The table below lists the net spin moment per atom, surface energy, density of states near the Fermi level and mean nearest-neighbour distance of 6 films that contain nitrogen, all calculated with PBE in Quantum ESPRESSO 7.5.

```
crystal,crystal structure,film,net moment per atom (μB),surface energy (J/m²),DOS within 0.2 eV of the Fermi level (states/eV per atom),mean nearest-neighbour distance (Å)
VMnN2(11-20),R-3m,7.2 Å,0.786,1.46,0.69,1.9560
NbMnN(110),I4_1md,6.0 Å,0.710,1.92,0.70,1.9318
VMnN(110),I4_1md,7.0 Å,0.538,2.18,0.88,1.8731
Ti2CrN3(010),Immm,4.2 Å,0.428,1.08,0.43,2.0394
ZrTiCrN3(010),Imm2,8.8 Å,0.392,1.04,0.33,2.0886
VBiN2F2(010),Cmmm,3.8 Å,0.174,0.24,0.66,1.9925
```

- Among all entries, the largest net spin moment per atom is found for VMnN2(11-20) and the smallest net spin moment per atom for VBiN2F2(010), with values of 0.786 μB and 0.174 μB respectively.
- In these crystals, a higher surface energy generally goes along with a larger net spin moment per atom.
- The trend does not hold for every pair. For VMnN(110) the surface energy is 2.18 J/m², higher than the 1.46 J/m² of VMnN2(11-20), but the net spin moment per atom of VMnN(110) is 0.538 μB, which is smaller than the 0.786 μB found for VMnN2(11-20).
- Averaged over the 3 crystals that contain manganese, the net spin moment per atom is 0.678 μB, compared with 0.331 μB for the others.